## Calculated change in volume per atom and distance to the site's neighbours of point defects in crystals that contain aluminium

This table holds the change in volume per atom and distance to the site's neighbours that I calculated for 10 point defects in crystals that contain aluminium. The calculations were done with r2SCAN in the unnamed code.

| crystal | crystal structure | defect | change in volume (%) | mean distance to neighbours (Å) |
|---|---|---|---|---|
| AlPt3 | I4/mcm | Ga-doped, cell of 32 atoms | 0.21 | 2.772 |
| AlCuPt2 | P4/mmm | 25% Si | -0.34 | 2.688 |
| AlGaInBSb4 | Cm | Si-doped, cell of 32 atoms | 0.06 | 2.664 |
| AlAs | zinc blende | 6.25% Bi | 2.14 | 2.661 |
| LaAl3Ag | I4mm | Si-doped, cell of 45 atoms | -0.52 | 2.619 |
| AlRu | CsCl type | Au-doped, cell of 32 atoms | 1.21 | 2.615 |
| AlCo | CsCl type | Ge-doped, cell of 32 atoms | 0.12 | 2.425 |
| Al4SbP3 | R3m | Zn-doped, cell of 32 atoms | -0.62 | 2.393 |
| AlN | rock salt | 12.5% C | 2.15 | 2.037 |
| Al4AsP3 | Amm2 | C-doped, cell of 48 atoms | -2.21 | 2.003 |

The largest distance to the site's neighbours in the table belongs to Ga-doped AlPt3 (2.772 Å), the smallest to C-doped Al4AsP3 (2.003 Å). I see no clear relation between the distance to the site's neighbours and the change in volume per atom in this table. I obtain almost equal distances to the site's neighbours for AlCuPt2 with 25% Si and AlAs with 6.25% Bi, 2.688 Å and 2.661 Å, yet a change in volume per atom of -0.34 % for AlCuPt2 with 25% Si and 2.14 % for AlAs with 6.25% Bi.